### Crystals that contain lead: minimum optical phonon frequency and mean nearest-neighbour distance

The minimum optical phonon frequency and mean nearest-neighbour distance shown for these 8 crystals that contain lead come from PET-OMAD-S calculations run in UPET 0.3.1. No calculation is needed for the mean atomic mass, which the formula fixes.

| crystal | structure | min. optical phonon at Γ (cm⁻¹) | mean atomic mass (u) | mean nearest-neighbour distance (Å) |
|---|---|---|---|---|
| SiSn3Pb6 | R3m | 14.66 | 163 | 2.8473 |
| GeSnPb3C3 | R3m | 16.86 | 106 | 2.3133 |
| GePbSeS | R3m | 26.71 | 98 | 2.7787 |
| Pb6Te5Se | C2/m | 29.11 | 163 | 3.1598 |
| Mg2Pb2Te3Se | Fmm2 | 35.32 | 116 | 2.7640 |
| CdPb3S4 | R-3m | 39.70 | 108 | 2.8628 |
| BePbSeS | P3m1 | 41.25 | 82 | 2.3243 |
| HfPdPb | half-Heusler | 124.93 | 164 | 2.7567 |

No clear link between the minimum optical phonon frequency and the mean nearest-neighbour distance appears in these data. The highest minimum optical phonon frequency is found for HfPdPb and the lowest for SiSn3Pb6, with 124.93 cm⁻¹ and 14.66 cm⁻¹.